### Table of density and volume per atom for crystals that contain antimony

Listed below are the density and volume per atom of 12 crystals that contain antimony. The numbers come from calculations with rev-vdW-DF2 as the method and VASP 6.6.1 as the code. The column of mean atomic mass comes from the formula, not from the calculations.

```
crystal                density (g/cm³)  mean atomic mass (u)  volume per atom (Å³)
Mn2SbCl (P4mm)                     5.0                 66.77                 22.39
ZnNiSb (half-Heusler)              7.9                 81.94                 17.31
GaSbTeSe2 (R3m)                    6.1                 95.41                 25.97
GeSb2Te4 (I-4m2)                   6.2                118.08                 31.82
Ge2BiSbSe5 (P3m1)                  6.3                 96.76                 25.60
PbSb2Te4 (R-3m)                    6.9                137.30                 33.22
Ga3Sb2N (Immm)                     6.4                 77.78                 20.06
AlSb (rock salt)                   5.2                 74.37                 23.78
BiSbS4 (P1)                        5.4                 76.50                 23.67
PdSb4 (Ccce)                       7.8                118.69                 25.22
B2SbAs (P-4m2)                     5.7                 54.58                 16.02
Sn2Sb2Te5 (R3m)                    6.2                124.33                 33.28
```

The density and the mean atomic mass move mostly in the same direction: a higher density usually goes with a higher mean atomic mass. ZnNiSb and Sn2Sb2Te5 go against this tendency: ZnNiSb has the higher density (7.9 g/cm³ against 6.2 g/cm³), yet its mean atomic mass is lower, 81.94 u against 124.33 u. The lower density of Sn2Sb2Te5 comes from the space its atoms occupy. Its volume per atom is 33.28 Å³, while that of ZnNiSb is 17.31 Å³, and this more than makes up for the heavier atoms of Sn2Sb2Te5. In the density column, the top value is found for ZnNiSb and the bottom value for Mn2SbCl, 7.9 g/cm³ and 5.0 g/cm³ respectively.